**Computed band gap and mean nearest-neighbour distance for crystals of space group Amm2 that contain sulfur**

The values in this table come from r2SCAN calculations in the unnamed code and cover the band gap and mean nearest-neighbour distance of 7 crystals of space group Amm2 that contain sulfur. The mean atomic mass column derives from the formula of each crystal, not from the calculations.

\begin{tabular}{lrrr}
\hline
crystal & mean atomic mass (u) & band gap (eV) & mean nearest-neighbour distance (Å) \\
\hline
AlWSe3S & 79.97 & 0.0 & 2.3925 \\
Ag5PS4Cl2 & 64.12 & 1.8 & 2.3420 \\
CsSN & 59.66 & 0.0 & 2.0849 \\
Ag5PS4I2 & 79.36 & 1.5 & 2.3880 \\
AlWSeS3 & 64.33 & 0.0 & 2.3404 \\
BaSrZn2S2O2 & 56.48 & 2.8 & 2.2599 \\
LiGaS2 & 35.20 & 2.4 & 2.3356 \\
\hline
\end{tabular}

In general, the mean atomic mass falls as the band gap rises, although not in every case. The tendency does not hold between Ag5PS4I2 and CsSN: the band gap is 1.5 eV for Ag5PS4I2 and 0.0 eV for CsSN, but the mean atomic mass is 79.36 u for Ag5PS4I2 and 59.66 u for CsSN, so Ag5PS4I2 has the higher mean atomic mass.